Computed work function and density of states near the Fermi level, films that contain copper

SIESTA was used with AM05 to calculate the work function and density of states near the Fermi level of the 9 films that contain copper tabulated below. Geometry relaxation was done separately with PBE, and the resulting structures were used as they stood.

```
crystal            crystal structure                     film  work function (eV)  DOS within 0.2 eV of the Fermi level (states/eV per atom)
CuO(101)                           –    8 Å, O at the surface                5.36                                                       0.70
Cu3SO2(101)                        –    8 Å, S at the surface                5.32                                                       0.49
CoNiCuMo(100)                  I-4m2                    7.2 Å                4.33                                                       1.04
Cu3AgPt(11-20)                   R3m                    5.5 Å                4.24                                                       0.38
CuSn4(110)                      Ccce                   11.4 Å                4.01                                                       0.46
AlNiCu(010)                       Cm                    8.2 Å                3.98                                                       0.57
Al6Ni2Cu4Pt3(001)                  –  13 Å, Ni at the surface                3.91                                                       0.31
Al2Cu2Pt(001)                      –  13 Å, Cu at the surface                3.53                                                       0.29
Al6Cu4Ag2Pt3(001)                  –  13 Å, Ag at the surface                3.31                                                       0.31
```

The highest density of states near the Fermi level in the table belongs to CoNiCuMo(100) (1.04 states/eV per atom), and the lowest to Al2Cu2Pt(001) (0.29 states/eV per atom). As a rule, though not without exception, a higher density of states near the Fermi level is accompanied by a larger work function in this set. One counter-example is AlNiCu(010), whose density of states near the Fermi level of 0.57 states/eV per atom is higher than the 0.38 states/eV per atom of Cu3AgPt(11-20). Even so, its work function is smaller, at 3.98 eV compared with 4.24 eV.